### Data set: minimum direct gap, elastic constant C13 and elastic constant C44 of crystals of space group P-6m2

The table below gives calculated minimum direct gap, elastic constant C13 and elastic constant C44 for 9 crystals of space group P-6m2, obtained with LDA as implemented in CP2K.

```
crystal    minimum direct gap (eV)  C13 (GPa)  C44 (GPa)
InSe                          0.19       15.3      10.17
CrMoSe4                       0.61       13.8      17.29
SiGe                          0.66       29.3      48.22
BP                            0.69        0.5       6.63
InBPN                         0.83        8.6       3.03
In3Br2Cl                      0.89       27.8      13.86
ScAlBi2O6                     1.41      134.1      84.77
GaN                           1.80       26.8      17.76
BN                            4.33       −0.3       5.81
```

Across the set, elastic constant C44 ranges from 3.03 GPa for InBPN to 84.77 GPa for ScAlBi2O6. As a rule, though not without exception, a higher elastic constant C13 is accompanied by a higher elastic constant C44 in this set. One counter-example is InSe, whose elastic constant C13 of 15.3 GPa is higher than the 13.8 GPa of CrMoSe4. Even so, its elastic constant C44 is lower, at 10.17 GPa compared with 17.29 GPa. Taking only the 3 crystals that contain boron, the mean elastic constant C44 comes to 5.16 GPa. The other crystals give a mean of 32.01 GPa.